This table holds maximum atomic spin moments for 8 crystals of four elements. The values come from LDA calculations in SIESTA. Geometries were relaxed with PBEsol in a preceding step. The column for mean atomic mass is derived from the formula alone.

```
crystal      structure  max. spin moment of an atom (μB)  mean atomic mass (u)
SrCoCO2         P4/mmm                             0.552                  38.1
ZnCdNi4O8        F-43m                             0.662                  38.6
Hf2TiRuO8         C222                             1.300                  52.8
TiNbAl2Co8        P3m1                             0.480                  55.5
ZnCo3Ni3Pd        P4mm                             1.679                  65.6
Fe5Co3NiPt        P4mm                             2.682                  71.0
MnFeCo3Pd3        P2/m                             3.214                  75.9
MnNi2Pd2Pt3       Cmmm                             3.283                 121.3
```

MnNi2Pd2Pt3 has the largest maximum atomic spin moment in the table (3.283 μB), and TiNbAl2Co8 has the smallest (0.480 μB). As a rule, a larger maximum atomic spin moment goes with a higher mean atomic mass in this table. One exception: ZnCdNi4O8 has a larger maximum atomic spin moment than TiNbAl2Co8 (0.662 μB against 0.480 μB), while its mean atomic mass is lower (38.6 u against 55.5 u). Averaged over the 3 crystals that contain palladium, the maximum atomic spin moment is 2.725 μB. The remaining crystals average 1.135 μB.

Calculations of this kind do not show whether all of these crystals can be made, and some exist only on paper.